# A look at the density of states near the Fermi level, density and Fermi velocity of crystals of space group P4/mmm that contain ruthenium

For this comparison I took 6 crystals of space group P4/mmm that contain ruthenium and calculated their density of states near the Fermi level, density and Fermi velocity with revPBE, using SIESTA 5.4.2. The mean atomic mass is not a result of the calculations. I read it off the formula.

| crystal | DOS within 0.2 eV of the Fermi level (states/eV per atom) | density (g/cm³) | mean atomic mass (u) | mean Fermi velocity (×10⁵ m/s) |
|---|---|---|---|---|
| Al2Ru | 0.4 | 5.0 | 51.7 | 8.2 |
| IrRu | 1.0 | 17.1 | 146.6 | 6.6 |
| TaNbRu2 | 0.9 | 12.1 | 119.0 | 3.9 |
| CuRu2 | 1.6 | 9.2 | 88.6 | 3.6 |
| TiNbRu2 | 0.8 | 9.2 | 85.7 | 3.3 |
| ZnNiRu2 | 1.4 | 10.1 | 81.6 | 2.9 |

Crystals with a higher mean atomic mass mostly turn out to have a higher density as well. The rule does not hold for CuRu2 compared with ZnNiRu2. Its mean atomic mass is higher (88.6 u versus 81.6 u), but its density is lower (9.2 g/cm³ versus 10.1 g/cm³). Why is CuRu2 less dense than ZnNiRu2 when its atoms weigh more? They are spread out more, at 15.90 Å³ per atom compared with 13.38 Å³. Density is simply the mean atomic mass divided by the volume per atom, and here the volume wins.